# Shortest interatomic distance, volume per atom and band gap across crystals that contain rubidium

Tabulated are calculated shortest interatomic distance, volume per atom and band gap (PBEsol, the unnamed code) for 11 crystals that contain rubidium.

```
crystal,structure,shortest distance (Å),volume per atom (Å³),band gap (eV)
Rb3As,P6/mmm,3.38,56.1,0.0
Rb2Te,antifluorite,3.65,50.0,1.9
RbBr,rock salt,3.42,40.1,4.2
Rb2InAgCl6,Fm-3m,2.52,27.4,0.8
Rb2ScAgCl6,Fm-3m,2.47,26.8,3.1
RbH,rock salt,2.96,26.0,2.7
RbAu5,P6/mmm,2.77,21.3,0.0
RbVN2,I-42d,1.79,16.8,0.7
Rb2LiTlF6,Fm-3m,2.08,15.4,3.6
RbVF3,cubic perovskite,2.09,14.7,2.5
Rb2LiRhF6,Fm-3m,1.99,13.8,1.9
```

Extremes of volume per atom: Rb3As at 56.1 Å³ and Rb2LiRhF6 at 13.8 Å³. Where the volume per atom is larger, the shortest interatomic distance is usually larger too. The trend does not hold for Rb2InAgCl6 and RbH: with a larger volume per atom (27.4 Å³ against 26.0 Å³), Rb2InAgCl6 has a smaller shortest interatomic distance (2.52 Å against 2.96 Å). A further exception is Rb2ScAgCl6: its volume per atom is larger than that of RbAu5 (26.8 Å³ vs. 21.3 Å³), yet its shortest interatomic distance is smaller (2.47 Å vs. 2.77 Å). Crystals that contain fluorine (3 in total) average 14.6 Å³ in volume per atom, the others 33.1 Å³.